Calculated bulk modulus, shear modulus and lattice parameter a, crystals of space group R3m that contain tellurium

The table covers 6 crystals of space group R3m that contain tellurium. Their bulk modulus, shear modulus and lattice parameter a were not measured but calculated, using PBEsol+D3 as implemented in SIESTA.

```json
[
  {"crystal": "MgCdTe2", "bulk modulus (GPa)": 41, "shear modulus (GPa)": 12, "a (Å)": 4.559},
  {"crystal": "ZnCdTe2", "bulk modulus (GPa)": 52, "shear modulus (GPa)": 17, "a (Å)": 4.416},
  {"crystal": "In2TeSe", "bulk modulus (GPa)": 32, "shear modulus (GPa)": 16, "a (Å)": 4.170},
  {"crystal": "InBiTeSe2", "bulk modulus (GPa)": 54, "shear modulus (GPa)": 20, "a (Å)": 4.169},
  {"crystal": "Ga2TeSe", "bulk modulus (GPa)": 34, "shear modulus (GPa)": 19, "a (Å)": 3.934},
  {"crystal": "Al2TeSe", "bulk modulus (GPa)": 32, "shear modulus (GPa)": 18, "a (Å)": 3.904}
]
```

The lattice parameter a was largest for MgCdTe2 and smallest for Al2TeSe, with values of 4.559 Å and 3.904 Å. Where the shear modulus was higher, the lattice parameter a was mostly smaller. InBiTeSe2 and Al2TeSe did not fit this. The shear modulus of InBiTeSe2 was higher (20 GPa against 18 GPa), but its lattice parameter a, 4.169 Å, was larger than the 3.904 Å of Al2TeSe. The series Al2TeSe 3.904 Å, Ga2TeSe 3.934 Å, In2TeSe 4.170 Å differed in only one element, taken from successive rows of one group, and its lattice parameter a increased step by step.